Calculated band gaps of crystals of three elements

Calculations with r2SCAN+D3(BJ) in GPAW 26.7.0 gave the band gaps shown here for 14 crystals of three elements. The crystal structures were relaxed beforehand with PBEsol. The mean atomic mass is not a calculated result. It follows from the chemical formula.

```
crystal	band gap (eV)	mean atomic mass (u)
CuBiTe2 (Pnma)	0.372	131.93
CsBaI3 (Pnma)	4.090	130.19
CsRbBr2 (P4/mmm)	4.886	94.55
Ga5Sb4As (I-4)	0.579	91.06
Ga4Sb3As (P-43m)	0.167	89.89
AlCuTe2 (P3m1)	0.000	86.43
AlCu6Pb (Pmm2)	0.000	76.93
GaCu6Sn (Pmm2)	0.000	71.21
AlGaCu6 (Pmm2)	0.000	59.75
Cu8SO3 (P-42m)	0.954	49.04
K4BrF3 (Pm-3m)	5.776	36.66
SnSiO4 (P6_3)	3.764	35.13
NaBCl4 (Cmcm)	6.329	29.27
AlBP2 (P3m1)	0.619	24.93
```

The 6 crystals that contain copper have a mean band gap of 0.221 eV, the remaining ones a mean of 3.276 eV. No clear relation between band gap and mean atomic mass is seen in this table.